Results for crystals that contain gallium: volume per atom and density

This table holds calculated volume per atom and density for 9 crystals that contain gallium. The calculations used r2SCAN and were run in the unnamed code. The mean atomic mass is not a calculated result. It follows from the formula.

```
crystal	structure	mean atomic mass (u)	volume per atom (Å³)	density (g/cm³)
Ga2In2Sb3P	Cm	95.67	29.471	5.39
Sc3GaN4	C2/c	32.58	10.925	4.95
AlGa8Ni6	R-3	62.46	13.556	7.65
GaAuSnS4	I-4	73.38	23.728	5.14
AlGaIn2N4	P2_1	47.80	13.038	6.09
GaAu	Cmmm	133.35	18.625	11.89
Al2Ga2SbN3	Amm2	44.65	15.902	4.66
GaCuAg5Sn	Amm2	98.92	17.176	9.56
GaInSbP	Cm	84.32	27.296	5.13
```

- Where the volume per atom is larger, the mean atomic mass is mostly higher too.
- The tendency does not hold for Ga2In2Sb3P and GaAu. Here Ga2In2Sb3P has the larger volume per atom, 29.471 Å³ against 18.625 Å³, but a lower mean atomic mass, 95.67 u against 133.35 u.
- Another case is GaAuSnS4 compared with GaCuAg5Sn. GaAuSnS4 has the larger volume per atom of the two, 23.728 Å³, while GaCuAg5Sn has 17.176 Å³. However, the mean atomic mass of GaAuSnS4 is 73.38 u, which is lower than the value for GaCuAg5Sn, 98.92 u.
- Of all crystals listed, Ga2In2Sb3P has the largest volume per atom (29.471 Å³) and Sc3GaN4 the smallest (10.925 Å³).